For 10 crystals of two elements, the table gives the bulk modulus and band gap obtained from RPBE calculations in the unnamed plane-wave code. The mean atomic mass is not a calculated result but follows from the formula.

```
crystal     structure  mean atomic mass (u)  bulk modulus (GPa)  band gap (eV)
Li2S     antifluorite                 15.31                  38           3.58
Na2O     antifluorite                 20.66                  40           1.83
SiF4            I-43m                 20.82                   2           7.76
TiAl3          I4/mmm                 32.20                 101           0.00
InN       zinc blende                 64.41                 112           0.00
CuZn        CsCl type                 64.46                 101           0.00
LaN         rock salt                 76.46                 115           0.00
ZnTe      zinc blende                 96.49                  38           1.03
PtAs2          pyrite                114.97                 125           0.28
Sb2Te3    tetradymite                125.26                   1           0.62
```

Crystals with a higher bulk modulus mostly have a smaller band gap. Compare Li2S and Sb2Te3. Although the bulk modulus of Li2S is higher (38 GPa against 1 GPa), its band gap (3.58 eV) is larger than the 0.62 eV of Sb2Te3.